I used GPAW 26.7.0 with PBE to calculate the maximum gap near the Fermi level, outward shift of the neighbours, defect formation energy and maximum shift of a host atom of 9 point defects in crystals that contain carbon. The table collects the results.

| crystal | crystal structure | defect | max. gap near the Fermi level (eV) | mean outward shift of neighbours (Å) | defect formation energy (eV) | max. shift of a host atom (Å) |
|---|---|---|---|---|---|---|
| SiPbC2 | P-4m2 | Pb-on-Si antisite, cell of 32 atoms | 0.953 | 0.312 | 3.04 | 0.31 |
| Si6GeC5 | P31m | Ge-on-C antisite (site 1 of 2), cell of 36 atoms | 0.731 | 0.295 | 3.78 | 0.33 |
| GeC7 | P-43m | Ge-on-C antisite (next to 3 C and 1 Ge), cell of 64 atoms | 1.613 | 0.251 | 5.15 | 0.27 |
| SiC | P6_3mc | Si-on-C antisite (site 1 of 2), +3.6% biaxial strain in the (0001) plane, cell of 32 atoms | 0.844 | 0.217 | 3.02 | 0.27 |
| Si5Ge2C | I-4 | Ge-on-Si antisite (next to 1 C), cell of 32 atoms | 0.243 | 0.066 | 0.25 | 0.07 |
| VGaC2 | R3m | C vacancy (next to 1 Ga and 3 V), cell of 27 atoms | 0.317 | 0.003 | 1.44 | 0.08 |
| Al4C3 | C2/m | C vacancy (5-fold site), +1.2% biaxial strain in the (11-20) plane, cell of 27 atoms | 0.921 | −0.005 | 2.52 | 0.22 |
| SiC7 | P-42m | Si vacancy, −1% biaxial strain in the (001) plane, cell of 31 atoms | 0.761 | −0.046 | 7.34 | 0.06 |
| Si2SnC3 | P3m1 | C-on-Si antisite (site 2 of 2), cell of 24 atoms | 0.626 | −0.182 | 4.70 | 0.23 |

I find that a larger outward shift of the neighbours usually goes with a larger maximum shift of a host atom here. One deviation concerns the Ge-on-Si antisite in Si5Ge2C and the C-on-Si antisite in Si2SnC3: with 0.066 Å against −0.182 Å, the Ge-on-Si antisite in Si5Ge2C has the larger outward shift of the neighbours, yet its maximum shift of a host atom, 0.07 Å, is smaller than the 0.23 Å of the C-on-Si antisite in Si2SnC3. Of the crystals listed, the Ge-on-C antisite in Si6GeC5 has the largest maximum shift of a host atom (0.33 Å) and the Si vacancy in SiC7 the smallest maximum shift of a host atom (0.06 Å). All defects are treated as neutral. Their energies refer to exchange of atoms with the pure elements.